**Films with (10-10) faces: calculated electron affinity and band gap**

For 15 films with (10-10) faces I computed the electron affinity and band gap with LDA. The calculations were carried out in GPAW, and the table summarizes the results.

```
crystal          crystal structure                     film  electron affinity (eV)  band gap (eV)
Cs2ZrF6(10-10)               P-3m1                   10.7 Å                    0.77          6.844
GaAs(10-10)               wurtzite                    6.9 Å                    4.11          1.054
AlAs(10-10)                      –  14 Å, As at the surface                    4.12          1.395
SiC(10-10)                  P6_3mc          8.0 Å, H-capped                    2.50          2.680
CdSe(10-10)                      –  11 Å, Se at the surface                    4.75          1.044
InP(10-10)                wurtzite                   14.3 Å                    4.38          0.893
Al4As3P(10-10)                   –   14 Å, P at the surface                    4.14          1.498
MgS(10-10)                  P6_3mc                    6.9 Å                    3.41          2.981
GeS2(10-10)                 P3_221                   11.5 Å                    4.52          1.788
Al4SbAs3(10-10)                  –  14 Å, Sb at the surface                    4.04          0.607
AlN(10-10)                wurtzite                   21.4 Å                    3.06          2.836
AlP(10-10)                wurtzite                   13.4 Å                    4.20          1.622
Cd3Se2S(10-10)                   –   11 Å, S at the surface                    4.83          1.147
K2BrCl(10-10)                 R-3m                    6.4 Å                    1.84          3.587
ZnS(10-10)                wurtzite                    9.7 Å                    3.80          2.272
```

As a rule, though not without exception, a crystal with a larger band gap has a smaller electron affinity here. I find a departure from this tendency in GeS2(10-10) and Al4SbAs3(10-10). The band gap is 1.788 eV for GeS2(10-10) and 0.607 eV for Al4SbAs3(10-10), so it is larger for GeS2(10-10), yet the electron affinity of GeS2(10-10), 4.52 eV, is larger than the 4.04 eV of Al4SbAs3(10-10). The calculated electron affinity is smallest for Cs2ZrF6(10-10), with 0.77 eV, and largest for Cd3Se2S(10-10), with 4.83 eV.